# Computed surface energy and work function for a set of films that contain cobalt

We calculate the surface energy and work function of 9 films that contain cobalt with r2SCAN+rVV10, using the unnamed plane-wave code, and collect the results in the table below.

| crystal | crystal structure | film | surface energy (J/m²) | work function (eV) |
|---|---|---|---|---|
| CoS(10-10) | NiAs type | 11.4 Å | 0.97 | 5.33 |
| CoP2(010) | P2_1/c | 8.3 Å | 2.07 | 5.31 |
| Co3Si(0001) | P6_3/mmc | 7.8 Å | 2.79 | 5.01 |
| Al6CoNi3Ru2(010) | Cmmm | 18.7 Å | 2.26 | 5.00 |
| CoRe3(10-10) | P6_3/mmc | 4.6 Å | 3.82 | 4.81 |
| LiGaCo2O4(010) | C2/m | 5.7 Å | 1.32 | 4.67 |
| VCoCu(010) | Imm2 | 14.0 Å | 3.36 | 4.59 |
| Al4CoIr2(0001) | R-3m | 19.9 Å | 1.84 | 4.58 |
| CoSn2(101) | I4/mcm | 6.1 Å | 1.02 | 4.42 |

The work function is largest for CoS(10-10), at 5.33 eV, and smallest for CoSn2(101), at 4.42 eV. If you sort by work function, the surface energies come out with no clear pattern. With work functions of 4.59 eV and 4.58 eV, VCoCu(010) and Al4CoIr2(0001) are close in work function, yet their surface energies (3.36 J/m² against 1.84 J/m²) are clearly apart.